Calculations with revPBE in GPAW supplied the Fermi velocity and density of states near the Fermi level shown here for 9 crystals that contain aluminium. Relaxation of the structures had been done with PBE ahead of these runs. The mean atomic mass needs no calculation beyond the formula itself.

```
crystal   structure  mean atomic mass (u)  mean Fermi velocity (×10⁵ m/s)  DOS within 0.2 eV of the Fermi level (states/eV per atom)
AlGaAsN        Pmm2                 46.41                           4.570                                                       0.15
AlCoRuSn       P4mm                 76.42                           4.542                                                       0.34
AlCoRuGe       P4mm                 64.90                           4.282                                                       0.35
MnAlAu2     Heusler                118.97                           8.078                                                       0.40
MnAlPt2     Heusler                118.02                           6.676                                                       0.48
AlGaCoRu       P4mm                 64.18                           3.579                                                       0.60
AlInCoRu       P4mm                 75.45                           2.974                                                       0.73
AlFeNi2      P4/mmm                 50.05                           3.154                                                       0.80
AlFe2Co      P4/mmm                 49.40                           2.382                                                       0.81
```

Among all entries, MnAlAu2 shows the highest Fermi velocity (8.078 ×10⁵ m/s) and AlFe2Co the lowest (2.382 ×10⁵ m/s). As a rule, though not always, the entries with a higher Fermi velocity show a lower density of states near the Fermi level. Consider MnAlAu2 and AlGaAsN. Although the Fermi velocity of MnAlAu2 is higher (8.078 ×10⁵ m/s against 4.570 ×10⁵ m/s), its density of states near the Fermi level is higher: 0.40 states/eV per atom against 0.15 states/eV per atom. MnAlPt2 is another exception: its Fermi velocity is higher than that of AlCoRuSn (6.676 ×10⁵ m/s vs. 4.542 ×10⁵ m/s), yet its density of states near the Fermi level is higher (0.48 states/eV per atom vs. 0.34 states/eV per atom). Splitting the table, the 5 crystals that contain cobalt average 3.552 ×10⁵ m/s in Fermi velocity, while the others average 5.620 ×10⁵ m/s.